# Crystals of space group Fm-3m: volume per atom and band gap

This table covers 13 crystals of space group Fm-3m. For each, it gives the volume per atom and band gap. We calculated them with PW91 in SIESTA 5.4.2.

| crystal | volume per atom (Å³) | band gap (eV) |
|---|---|---|
| TaAu3 | 17.58 | 0.00 |
| Sr3In | 39.42 | 0.00 |
| Na3Bi | 28.60 | 0.00 |
| W3Mo | 16.10 | 0.00 |
| VW3 | 15.55 | 0.00 |
| Cs2AuPtF6 | 18.61 | 0.00 |
| Na3P | 21.51 | 0.55 |
| Ba2HfPbO6 | 15.73 | 1.58 |
| BaSrTi2O6 | 12.64 | 1.75 |
| SrCaTi2O6 | 11.92 | 1.82 |
| Ba2ScTaO6 | 14.21 | 3.00 |
| BaSrZr2O6 | 14.80 | 3.14 |
| BaSrHf2O6 | 14.52 | 3.58 |

The volume per atom ranges from 11.92 Å³ for SrCaTi2O6 to 39.42 Å³ for Sr3In. In most cases, a larger volume per atom comes with a smaller band gap. An exception is Na3P. Its volume per atom of 21.51 Å³ is larger than the 15.55 Å³ of VW3. Its band gap of 0.55 eV is larger than the 0.00 eV of VW3. Along BaSrTi2O6 12.64 Å³, BaSrZr2O6 14.80 Å³, BaSrHf2O6 14.52 Å³, only one element is replaced, each time by the next one down its group. The volume per atom changes direction along the way.